Worked example: density, effective electron mass and minimum direct gap of crystals of space group P3m1 that contain nitrogen

Here we look at 14 crystals of space group P3m1 that contain nitrogen. For each one, the density, effective electron mass and minimum direct gap were calculated with r2SCAN, using VASP.

```
crystal    density (g/cm³)  electron mass (mₑ)  minimum direct gap (eV)
GaIn4B3N8              6.1               0.137                     0.40
In2BN3                 6.3               0.102                     0.51
CuBiNF                 7.5               0.752                     0.83
Al2In3BN6              5.6               0.162                     0.96
LaAlInN3               6.9               0.508                     0.99
Y3Sc2BN6               5.2               0.283                     1.29
YSc3In4N8              5.4               0.219                     1.33
AlInBN3                5.1               0.278                     1.41
ScCuNF                 4.0               0.571                     1.68
Al5InN6                4.1               0.430                     1.86
YScGaN3                5.8               0.385                     2.23
YAl2GaN4               4.5               0.249                     2.67
Al2Ga3BN6              4.8               0.275                     3.28
Al3GaB2N6              3.9               0.400                     4.06
```

As a rule, crystals with a larger minimum direct gap have a lower density, though there are exceptions. Not every pair follows this. The density of YScGaN3 (5.8 g/cm³) is higher than that of Y3Sc2BN6 (5.2 g/cm³), even though YScGaN3 has a larger minimum direct gap, 2.23 eV against 1.29 eV. Of the crystals in the table, CuBiNF has the highest density, at 7.5 g/cm³, and Al3GaB2N6 has the lowest, at 3.9 g/cm³.